This table holds maximum atomic spin moment and gap between filled and empty levels of 8 point defects in crystals that contain tin. None of it is measured. I calculated everything with PBE in SIESTA. Before computing the values, I relaxed the structures with r2SCAN.

```
crystal,crystal structure,defect,max. spin moment of an atom (μB),gap between filled and empty levels (eV)
Cu2ZnSnS4,I-4,"V-doped, cell of 32 atoms",1.4,0.022
Cd2SnO4,spinel,"Sn vacancy, cell of 27 atoms",0.8,0.000
HfSn3O8,Pmmm,"Sn vacancy (site 3 of 3), cell of 23 atoms",0.6,0.000
ZrSn3S8,R-3m,"P-doped, cell of 24 atoms",0.5,0.054
PtSn3SeS7,R3m,"As-doped, cell of 48 atoms",0.5,0.086
Au2SnS3,Cc,"Au vacancy (site 2 of 2), cell of 35 atoms",0.3,0.102
Mg2Sn3O8,P6_3mc,"Li-doped, cell of 26 atoms",0.1,0.000
ZnSnO3,R3c,"Al-doped, cell of 40 atoms",0.1,0.000
```

I find no clear relation between the maximum atomic spin moment and the gap between filled and empty levels in this table.